## Calculated work function and maximum atomic spin moment across films with (111) faces

VASP was used to compute the work function and maximum atomic spin moment of 7 films with (111) faces with PBEsol. The table collects the results. The atom positions and cell shapes come from an earlier relaxation with PBE.

| crystal | crystal structure | film | work function (eV) | max. spin moment of an atom (μB) |
|---|---|---|---|---|
| Fe3Pd(111) | Cu3Au type | 4.3 Å | 4.7 | 2.85 |
| Ti3Ag(111) | Cu3Au type | 4.7 Å | 4.2 | 0.26 |
| Co2WSi3(111) | – | 12 Å, W at the surface | 4.4 | 0.19 |
| Fe(111) | bcc | 8.2 Å | 3.9 | 2.83 |
| Co(111) | fcc | 12.2 Å | 5.1 | 1.75 |
| Ag2Ru(111) | antifluorite | 7.2 Å | 4.9 | 1.78 |
| Fe3Ge(111) | Cu3Au type | 10.5 Å | 4.7 | 2.32 |

Knowing the work function of a crystal in this table tells you little about its maximum atomic spin moment. At the top for maximum atomic spin moment stands Fe3Pd(111), with 2.85 μB. At the bottom stands Co2WSi3(111), with 0.19 μB.